This table collects the calculated electron affinity and ionisation energy of 14 sheets that contain selenium. GPAW serves for all calculations, which use PBE+D3. A preceding relaxation with PBE+D3(BJ) provides the crystal structures used here.

```
crystal                        form  electron affinity (eV)  ionisation energy (eV)
GaSe                       2 layers                   3.728                    5.25
Sb2Se3                 single layer                   4.115                    4.97
BiSbTe2Se                  2 layers                   4.229                    4.71
GeSeS                  single layer                   5.524                    5.56
GaIn2Se3                   2 layers                   4.219                    5.36
SnSe2       turned 180°, Se over Se                   5.106                    5.76
ZnSe                   single layer                   3.493                    5.87
GaInSe2                single layer                   3.930                    5.69
BiSbTeSe2                  2 layers                   4.508                    5.06
BiSb3Te5Se                 2 layers                   4.399                    4.75
Sb2TeSeS                   2 layers                   4.364                    4.74
Ga2TeSe                    2 layers                   3.624                    4.67
Bi2Se3                 single layer                   4.994                    5.92
Ga2SeS                     4 layers                   3.635                    5.12
```

Bi2Se3 has the highest ionisation energy in the table (5.92 eV), and Ga2TeSe has the lowest ionisation energy (4.67 eV). No systematic connection between ionisation energy and electron affinity appears in these data. For the 5 entries that contain tellurium, the average ionisation energy comes to 4.79 eV, while the remaining entries average 5.50 eV.